**Table of density of states near the Fermi level, mean nearest-neighbour distance and density for crystals that contain titanium**

Here we give the density of states near the Fermi level, mean nearest-neighbour distance and density of 8 crystals that contain titanium. The values come from PBEsol calculations in GPAW 26.7.0.

| crystal | structure | DOS within 0.2 eV of the Fermi level (states/eV per atom) | mean nearest-neighbour distance (Å) | density (g/cm³) |
|---|---|---|---|---|
| HfTiMo2 | P2/m | 1.098 | 2.69 | 10.473 |
| Ti2TaWSi4 | Pmm2 | 0.452 | 2.61 | 7.997 |
| TiTaC2 | C2/m | 0.288 | 2.16 | 10.011 |
| TiSi2 | P6_222 | 0.419 | 2.56 | 4.152 |
| TiVBe4 | F-43m | 0.760 | 2.34 | 3.626 |
| Ti3CN2 | I4/mmm | 0.343 | 2.11 | 5.336 |
| KTiPBr | R3m | 0.502 | 2.71 | 3.510 |
| TiAu | CsCl type | 1.368 | 2.80 | 12.080 |

Of all crystals here, TiAu has the largest mean nearest-neighbour distance. Its value is 2.80 Å. The smallest mean nearest-neighbour distance belongs to Ti3CN2, with 2.11 Å. Crystals with a higher density of states near the Fermi level mostly have a larger mean nearest-neighbour distance as well. There are exceptions. Ti2TaWSi4 and TiVBe4 are a counterexample. With 0.760 states/eV per atom against 0.452 states/eV per atom, TiVBe4 has the higher density of states near the Fermi level. But its mean nearest-neighbour distance is smaller: 2.34 Å, against 2.61 Å for Ti2TaWSi4.